Computed distance to the site's neighbours, density of states near the Fermi level and change in volume per atom for point defects in crystals that contain nitrogen

Listed below are 14 point defects in crystals that contain nitrogen together with their distance to the site's neighbours, density of states near the Fermi level and change in volume per atom. These quantities were computed at the r2SCAN level, and VASP 6.6.1 was used for all calculations.

```
crystal	crystal structure	defect	mean distance to neighbours (Å)	DOS within 0.4 eV of the Fermi level (states/eV per atom)	change in volume (%)
ScN	rock salt	S-doped, cell of 32 atoms	2.4261	0.074	3.1
In8As5N3	I-4m2	Se-doped, cell of 32 atoms	2.7081	0.095	0.5
Hf3CN2	P-3m1	16.7% Pb	2.8679	0.177	12.0
Sr3CrN3	P6_3/m	Fe-doped, cell of 28 atoms	1.7650	0.203	-0.8
Hf4NbN5	R-3m	8.33% Ta	2.2768	0.281	-0.5
Zr5TiN6	Pmmm	Hf-doped, cell of 24 atoms	2.2250	0.346	-0.4
TaNb2CN2	I4mm	S-doped, cell of 30 atoms	2.5023	0.354	3.2
Hf2Ti3CN4	R-3m	25% Zr	2.2821	0.363	0.5
Zr2HfTiN4	P4/mmm	12.5% W	2.2304	0.366	-1.3
Ta4CN2	I4/mmm	10% O	2.2712	0.388	0.2
NbCrN	P4/nmm	12.5% Bi	2.4321	0.408	3.9
TaNbCN	P3m1	25% O	2.2873	0.431	0.1
W3Mo5N8	P3m1	12.5% O	2.2965	0.434	0.7
Zr3N2	R-3c	8.33% Pb	2.6902	0.453	2.9
```

Crystals with a larger change in volume per atom tend to have a larger distance to the site's neighbours as well. This tendency does not hold for S-doped ScN and Se-doped In8As5N3. Although S-doped ScN has the larger change in volume per atom of the two (3.1 % against 0.5 %), its distance to the site's neighbours, 2.4261 Å, is smaller than that of Se-doped In8As5N3, 2.7081 Å. Another deviation is observed for NbCrN with 12.5% Bi, whose change in volume per atom is larger than that of Zr3N2 with 8.33% Pb (3.9 % versus 2.9 %). Nevertheless, the distance to the site's neighbours obtained for NbCrN with 12.5% Bi, 2.4321 Å, is smaller than the 2.6902 Å found for Zr3N2 with 8.33% Pb.